## Computed mean nearest-neighbour distance and band gap in single layers that contain chlorine

The table below lists the mean nearest-neighbour distance and band gap of 20 single layers that contain chlorine, all calculated with PBEsol in GPAW.

```
crystal       mean nearest-neighbour distance (Å)  band gap (eV)
Y6I5Cl                                     2.9607            0.0
BaSnPCl                                    2.8686            1.2
Bi2Br5Cl                                   2.8108            3.0
BaZrPCl                                    2.7447            0.5
Zr2Hf2P4ICl3                               2.5744            1.1
TaAsCl                                     2.5739            0.0
Hf2PSe2Cl                                  2.5645            0.0
CaMg4ZnCl12                                2.4942            4.9
Fe2BiCl                                    2.4919            0.0
Y3BiCl4O4                                  2.4807            3.7
MgGeBr5Cl                                  2.4530            1.7
NaNbCl6                                    2.4023            2.3
GaInCl6                                    2.3986            4.0
CoCl2                                      2.3884            0.0
FeCl3                                      2.3747            0.3
CdGeBrCl5                                  2.3721            2.4
HgGeCl6                                    2.3565            2.5
ZrSnN2Cl2                                  2.3004            1.3
CrCoS2Cl2                                  2.2728            0.0
Si4BrN4Cl3                                 2.0047            2.6
```

Among these crystals, Y6I5Cl has the largest mean nearest-neighbour distance, at 2.9607 Å, while Si4BrN4Cl3 has the smallest, at 2.0047 Å. There is no evident connection here between the band gap and the mean nearest-neighbour distance.